Results for volume per atom and minimum direct gap of crystals that contain hafnium

For 11 crystals that contain hafnium, the volume per atom and minimum direct gap were calculated with LDA using SIESTA, and the values are given below. The mean atomic mass is included for reference and follows from the formula rather than from the calculations.

\begin{tabular}{lrrr}
\hline
crystal & volume per atom (Å³) & mean atomic mass (u) & minimum direct gap (eV) \\
\hline
Zr3HfO8 (P-42m) & 10.738 & 48.35 & 4.12 \\
HfGeO4 (I4\_1/a) & 10.027 & 52.52 & 4.19 \\
Sr2ZrHfO6 (P4/mmm) & 13.635 & 54.09 & 3.63 \\
Sr2HfSnO6 (I4/m) & 13.036 & 56.84 & 4.22 \\
ZrHfS4 (P-4m2) & 19.466 & 66.33 & 0.63 \\
ZrHfS4 (P4/nbm) & 19.523 & 66.33 & 0.56 \\
BaHf2SnO6 (P4/mmm) & 13.714 & 70.90 & 3.16 \\
BaHfN2 (R3m) & 18.740 & 85.96 & 2.26 \\
HfSeS (P6\_3mc) & 22.329 & 96.51 & 1.37 \\
ZrHfSe4 (P4/nbm) & 22.897 & 97.60 & 0.27 \\
HfIrSb (half-Heusler) & 20.184 & 164.16 & 1.12 \\
\hline
\end{tabular}

A tendency is seen for the volume per atom to fall as the minimum direct gap rises: a larger minimum direct gap mostly goes with a smaller volume per atom. An exception is found in HfSeS and ZrHfS4 (P-4m2): the minimum direct gap of HfSeS is larger (1.37 eV against 0.63 eV), yet its volume per atom is larger (22.329 Å³ against 19.466 Å³). For the 5 entries that contain oxygen, the mean minimum direct gap comes to 3.86 eV. The other entries give a mean of 1.03 eV. The smallest minimum direct gap was calculated for ZrHfSe4 and the largest for Sr2HfSnO6, with values of 0.27 eV and 4.22 eV respectively. The volumes given by LDA usually fall slightly below measured values. As a result, the densities are slightly too high. No conclusion can be drawn from such calculations as to whether each of these crystals can be made, and some have been described only on paper.